Here we turn to 11 crystals of two elements. Their density and volume per atom, as listed in the table, come from calculations with SevenNet-l3i5+D3(BJ) performed in SevenNet. Unlike the other columns, the mean atomic mass requires no calculation, since it is fixed by the formula.

| crystal | mean atomic mass (u) | density (g/cm³) | volume per atom (Å³) |
|---|---|---|---|
| HfC (zinc blende) | 95 | 10.1 | 15.73 |
| ZrO2 (fluorite) | 41 | 6.1 | 11.19 |
| TiSe2 (Pca2_1) | 69 | 5.7 | 19.86 |
| CdTe (zinc blende) | 120 | 5.7 | 34.75 |
| CdI2 (P3m1) | 122 | 5.7 | 35.50 |
| Li3Bi (I4/mmm) | 57 | 5.3 | 17.99 |
| ZnSe (P6_3mc) | 72 | 5.3 | 22.77 |
| SrTe (rock salt) | 108 | 4.9 | 36.26 |
| SiC (R3m) | 20 | 3.2 | 10.27 |
| TiO2 (P6_222) | 27 | 2.2 | 19.88 |
| H2O (P4_2nm) | 6 | 1.6 | 6.18 |

Where the mean atomic mass is higher, the volume per atom is usually larger too. The tendency is not without exceptions. Thus HfC has a higher mean atomic mass than TiO2 (95 u against 27 u), yet its volume per atom is smaller: 15.73 Å³ compared with 19.88 Å³. The largest volume per atom in the table, 36.26 Å³, belongs to SrTe, whereas H2O has the smallest, 6.18 Å³.